## Results for crystals of space group P3m1: Young's modulus, lattice parameter a and elastic constant C12

Calculations with PET-MAD-S 1.6+D3(BJ) in UPET gave the Young's modulus, lattice parameter a and elastic constant C12 of the 11 crystals of space group P3m1 shown below.

```
crystal     Young's modulus (GPa)  a (Å)  C12 (GPa)
Al2CS                       163.2   3.43      61.25
Ge4SeS7                      62.8   3.43      57.67
MgCdHgS3                     41.5   4.10      53.47
TiSn4Se2S8                   56.2   3.65      39.40
Cd2TeS                       39.3   4.35      39.31
MgZnAsI                      32.9   4.17      31.11
TiAsCl                       67.8   3.48      29.30
Hf3TiSe4S4                   50.2   3.64      26.25
Sb2Te2S                      51.5   4.15      22.60
Ag4I3Cl                      16.4   4.43      20.60
HfPI                         53.1   3.84      17.06
```

The 3 crystals that contain selenium have a mean lattice parameter a of 3.57 Å, against 3.99 Å for the others. A larger lattice parameter a generally goes with a lower Young's modulus. The trend does not hold for HfPI against Hf3TiSe4S4. Although HfPI has a larger lattice parameter a, 3.84 Å compared with 3.64 Å, its Young's modulus of 53.1 GPa is higher than the 50.2 GPa of Hf3TiSe4S4.